Results for crystals of space group P-4m2: mean nearest-neighbour distance and formation energy

The table lists the mean nearest-neighbour distance and formation energy of 14 crystals of space group P-4m2, calculated with PET-MAD-S 1.6 in UPET 0.3.1. The mean atomic mass is not a calculated result but follows from the chemical formula.

| crystal | mean atomic mass (u) | mean nearest-neighbour distance (Å) | formation energy (eV/atom) |
|---|---|---|---|
| GeSiC2 | 31 | 1.917 | 0.0048 |
| AlIn5N6 | 57 | 2.101 | −0.3296 |
| ZnSiP2 | 39 | 2.296 | −0.3660 |
| KLiPbN2 | 56 | 2.333 | 0.1782 |
| CsRb3Ag2Bi2F12 | 63 | 2.458 | −2.4727 |
| CsYCdN2 | 72 | 2.514 | −0.4941 |
| AlGaIn2As4 | 78 | 2.516 | −0.4362 |
| RbGaCuAs2 | 74 | 2.677 | −0.2692 |
| SiSn3 | 96 | 2.690 | 0.1165 |
| Ga2BiSb | 118 | 2.702 | −0.1288 |
| Al3Ga3Cu2 | 52 | 2.733 | 0.0191 |
| Zr2CuSb3 | 102 | 2.895 | −0.5189 |
| Cs2AgBiSb2 | 138 | 3.319 | −0.3620 |
| SrCa3Hg2Sn2 | 106 | 3.342 | −0.7372 |

The mean nearest-neighbour distance spans from 1.917 Å for GeSiC2 to 3.342 Å for SrCa3Hg2Sn2. In most cases, the mean nearest-neighbour distance is larger where the mean atomic mass is higher. Compared with Al3Ga3Cu2, CsYCdN2 has a higher mean atomic mass, 72 u against 52 u, and nevertheless a smaller mean nearest-neighbour distance, 2.514 Å against 2.733 Å.